Calculated lattice parameter c and Young's modulus of crystals of space group C222

The lattice parameter c and Young's modulus of 8 crystals of space group C222 were obtained from rigid-ion Morse calculations performed with LAMMPS and are collected in the table.

| crystal | c (Å) | Young's modulus (GPa) |
|---|---|---|
| Ti3SnO8 | 5.3899 | 194.02 |
| ZrTi3O8 | 5.4260 | 158.85 |
| ZrGe2SnO8 | 5.4591 | 215.99 |
| Zr2TiSnO8 | 5.6663 | 191.62 |
| Zr3TiO8 | 5.6944 | 186.92 |
| Ti2GeO6 | 6.1848 | 52.40 |
| Ti2SnO6 | 6.4302 | 36.86 |
| Zr2GeO6 | 6.7483 | 22.94 |

The Young's modulus and the lattice parameter c are found to change in opposite directions in most cases. A departure from this tendency is seen for Zr2TiSnO8 and ZrTi3O8. Although the Young's modulus of Zr2TiSnO8 (191.62 GPa) is higher than that of ZrTi3O8 (158.85 GPa), its lattice parameter c is larger, at 5.6663 Å against 5.4260 Å. The Young's modulus ranges from 22.94 GPa for Zr2GeO6 to 215.99 GPa for ZrGe2SnO8.